We calculated the formation energy and mean nearest-neighbour distance of 12 crystals of space group R-3m that contain carbon with MACE-MPA-0, using MACE, and the results are given below. The mean atomic mass needed no calculation beyond the formula.

<table>
<tr><th>crystal</th><th>formation energy (eV/atom)</th><th>mean atomic mass (u)</th><th>mean nearest-neighbour distance (Å)</th></tr>
<tr><td>W4C3</td><td>0.146</td><td>110</td><td>2.135</td></tr>
<tr><td>Ti4C3N</td><td>−1.119</td><td>30</td><td>2.142</td></tr>
<tr><td>Ti4WC5</td><td>−0.722</td><td>44</td><td>2.159</td></tr>
<tr><td>Ta3C2</td><td>−0.684</td><td>113</td><td>2.184</td></tr>
<tr><td>Nb4C3</td><td>−0.534</td><td>58</td><td>2.203</td></tr>
<tr><td>Ta2Nb2MoC5</td><td>−0.442</td><td>70</td><td>2.224</td></tr>
<tr><td>Hf3Ta5C8</td><td>−0.836</td><td>96</td><td>2.252</td></tr>
<tr><td>ZrTaC2</td><td>−0.825</td><td>74</td><td>2.269</td></tr>
<tr><td>Sc2CO</td><td>−1.989</td><td>29</td><td>2.281</td></tr>
<tr><td>Zr2CO</td><td>−1.845</td><td>53</td><td>2.306</td></tr>
<tr><td>ZrHfC2</td><td>−0.950</td><td>73</td><td>2.339</td></tr>
<tr><td>Na4Tl2SeC</td><td>0.155</td><td>74</td><td>2.876</td></tr>
</table>

We saw no clear link between the formation energy and the mean nearest-neighbour distance of these crystals. Of all entries, the mean nearest-neighbour distance was largest for Na4Tl2SeC (2.876 Å) and smallest for W4C3 (2.135 Å).